## Calculated formation energy, volume per atom and band gap for crystals of space group Cm that contain sulfur

For 10 crystals of space group Cm that contain sulfur we calculated the formation energy, volume per atom and band gap with PBEsol in the unnamed code, and the table collects those values. Unlike the other values, the mean atomic mass doesn't come from a calculation. The formula fixes it.

```
crystal      mean atomic mass (u)  formation energy (eV/atom)  volume per atom (Å³)  band gap (eV)
Co3Ni3Sn4S4                 68.28                      -0.446                  15.3          0.000
Zn3SeS2                     56.54                      -0.769                  20.2          1.673
Sn4TeSe2S5                  76.72                      -0.359                  25.2          0.000
Cd2SeS                      83.96                      -0.604                  26.4          0.791
Hg3SeS2                    124.14                      -0.199                  26.5          0.000
Hg2SeS                     128.05                      -0.195                  27.1          0.000
Mg2TeS                      52.07                      -1.081                  27.4          1.921
Ag2Sb2Te3S3                 93.82                       0.055                  27.5          0.000
MgCdTeS                     74.09                      -0.809                  28.1          1.169
CdAg2SnTe3S                107.71                      -0.191                  30.2          0.000
```

Among these crystals, Ag2Sb2Te3S3 has the highest formation energy, 0.055 eV/atom, while Mg2TeS has the lowest, -1.081 eV/atom. If you sort by formation energy, the band gap mostly goes down, so a higher formation energy tends to come with a smaller band gap. If you compare Zn3SeS2 with MgCdTeS, it goes against the trend. Zn3SeS2 has the higher formation energy (-0.769 eV/atom against -0.809 eV/atom), and still its band gap (1.673 eV) is larger than that of MgCdTeS (1.169 eV).